The table below lists the lattice parameter a and density of 8 crystals with the fcc structure. All values were calculated with BLYP+D3(BJ) in VASP 6.6.1.

| crystal | a (Å) | density (g/cm³) |
|---|---|---|
| Cu | 3.5471 | 9.46 |
| Zn | 3.8587 | 7.56 |
| Ir | 3.8701 | 22.03 |
| Pt | 3.9546 | 20.95 |
| Ti | 3.9589 | 5.12 |
| Nb | 4.1348 | 8.73 |
| Rb | 6.9295 | 1.71 |
| Cs | 7.5552 | 2.05 |

The lattice parameter a ranges from 3.5471 Å for Cu to 7.5552 Å for Cs. The table shows a tendency for the density to decrease as the lattice parameter a increases. The tendency does not hold for Ir and Cu. Of the two, Ir has the larger lattice parameter a, at 3.8701 Å compared with 3.5471 Å. Its density, however, is higher: 22.03 g/cm³ compared with 9.46 g/cm³. With lattice parameters a of 3.8587 Å and 3.8701 Å, Zn and Ir are close in lattice parameter a. In density they are far apart, at 7.56 g/cm³ and 22.03 g/cm³.